Overview of Fermi velocity and density of states near the Fermi level in crystals of two elements

For this table we calculated the Fermi velocity and density of states near the Fermi level of 9 crystals of two elements, using PBE as implemented in CP2K.

| crystal | structure | mean Fermi velocity (×10⁵ m/s) | DOS within 0.2 eV of the Fermi level (states/eV per atom) |
|---|---|---|---|
| AlPt | WC type | 9.176 | 0.268 |
| LiAl3 | Cu3Au type | 11.744 | 0.318 |
| LiCd | Fd-3m | 10.155 | 0.338 |
| Ag2Sn | antifluorite | 10.586 | 0.414 |
| CrSi | P6_3/mmc | 2.259 | 0.451 |
| MoB2 | P6/mmm | 6.425 | 0.501 |
| ZrHf3 | P-6m2 | 3.625 | 0.788 |
| AgIr | Cmmm | 3.637 | 1.080 |
| HfSb | CsCl type | 4.418 | 1.107 |

- Crystals with a higher density of states near the Fermi level tend to have a lower Fermi velocity, though not in every case.
- The trend does not hold for HfSb and CrSi. HfSb has a higher density of states near the Fermi level than CrSi (1.107 states/eV per atom and 0.451 states/eV per atom). Its Fermi velocity of 4.418 ×10⁵ m/s is still higher than the 2.259 ×10⁵ m/s of CrSi.
- The Fermi velocity spans from 2.259 ×10⁵ m/s for CrSi up to 11.744 ×10⁵ m/s for LiAl3.